### The volume per atom and maximum atomic spin moment of crystals of space group P6/mmm, calculated

The table gives volume per atom and maximum atomic spin moment for 10 crystals of space group P6/mmm, calculated with PBE in VASP. Mean atomic mass is not a calculated result. It follows from the formula.

| crystal | volume per atom (Å³) | mean atomic mass (u) | max. spin moment of an atom (μB) |
|---|---|---|---|
| SrAl9Co2 | 17.6 | 37 | 0.0 |
| CaVCo3B | 12.7 | 46 | 0.0 |
| Ta3FeB8 | 8.7 | 57 | 0.0 |
| LaNi4C | 12.9 | 64 | 0.0 |
| LaCo4C | 12.7 | 64 | 1.6 |
| ZrNi6Ge6 | 13.6 | 68 | 0.0 |
| Gd2O3 | 19.8 | 72 | 6.8 |
| KZn6In3Co2 | 21.5 | 74 | 0.4 |
| MgMn6Ga2Sn4 | 16.8 | 74 | 2.5 |
| FeNiSn2 | 17.8 | 88 | 2.0 |

Crystals with a larger maximum atomic spin moment mostly have a higher mean atomic mass as well. One exception: Gd2O3 has a larger maximum atomic spin moment than FeNiSn2, 6.8 μB against 2.0 μB, but a lower mean atomic mass, 72 u against 88 u.

As a rule, PBE overestimates volumes slightly and hence underestimates densities. Whether every one of these crystals can actually be made is not something these calculations reveal. Some are known only on paper.